Calculated values of the bulk modulus, elastic constant C44 and maximum zone-centre phonon frequency without LO shift for 14 crystals of three elements are summarized below. The calculations used PET-OMAD-S+D3(BJ) as implemented in UPET.

| crystal | structure | bulk modulus (GPa) | C44 (GPa) | max. phonon at Γ, no LO shift (cm⁻¹) |
|---|---|---|---|---|
| Ru4Si3Ge | R3 | 213 | 89.90 | 439 |
| YSc2N3 | P-3m1 | 198 | 163.21 | 650 |
| Zr2SiN4 | I-42d | 186 | 110.89 | 850 |
| MgGeN2 | I-42d | 158 | 133.80 | 745 |
| Hf3Si3N8 | P-6 | 137 | 47.90 | 973 |
| Hf3Ge3N8 | P-6 | 130 | 33.55 | 880 |
| BaHfS3 | P4mm | 84 | 34.86 | 367 |
| Cd6SeS5 | P-4m2 | 63 | 22.38 | 296 |
| Zn3Te2Se | P3m1 | 58 | 20.43 | 234 |
| Zn2NCl | P3m1 | 58 | 3.97 | 606 |
| MgZnSe2 | P3m1 | 56 | 12.31 | 303 |
| ZnGeSb2 | I-42d | 55 | 33.32 | 231 |
| Mg5Te3Se2 | I-4m2 | 43 | 15.30 | 304 |
| NaLi2As | Heusler | 40 | 40.81 | 358 |

The values of the maximum zone-centre phonon frequency without LO shift span a range between ZnGeSb2, at 231 cm⁻¹, and Hf3Si3N8, at 973 cm⁻¹. Crystals with a higher maximum zone-centre phonon frequency without LO shift tend to have a higher bulk modulus as well, although the trend is not strict. An example that departs from the trend is Hf3Ge3N8. Its maximum zone-centre phonon frequency without LO shift of 880 cm⁻¹ lies above the 439 cm⁻¹ of Ru4Si3Ge, yet its bulk modulus is lower: 130 GPa against 213 GPa.